# Crystals that contain arsenic: elastic constant C13 and estimated Vickers hardness

This table contains calculated values of elastic constant C13 and estimated Vickers hardness for 10 crystals that contain arsenic. All calculations were done in UPET using PET-MAD-S 1.6.

| crystal | C13 (GPa) | estimated Vickers hardness (GPa) |
|---|---|---|
| In7Sb6As (R3m) | 26 | 3.24 |
| GaIn5SbAs5 (P3m1) | 30 | 3.93 |
| Ga2In2SbAs3 (R3m) | 29 | 4.37 |
| Al4Sb2AsP (P3m1) | 30 | 5.06 |
| Ga2SbAs (R3m) | 28 | 5.19 |
| Ga2InAs3 (I-4m2) | 44 | 5.23 |
| Al2GaAs2N (P3m1) | 51 | 6.27 |
| Al6AsP5 (P3m1) | 37 | 6.99 |
| AlGa4As3N2 (R3m) | 54 | 7.45 |
| B3SbAsP (P3m1) | 44 | 16.51 |

For most crystals in the table, a higher estimated Vickers hardness corresponds to a higher elastic constant C13. The trend is broken by Ga2SbAs and GaIn5SbAs5. With 5.19 GPa, Ga2SbAs has a higher estimated Vickers hardness than GaIn5SbAs5 with 3.93 GPa, but the elastic constant C13 of Ga2SbAs (28 GPa) is lower than that of GaIn5SbAs5 (30 GPa).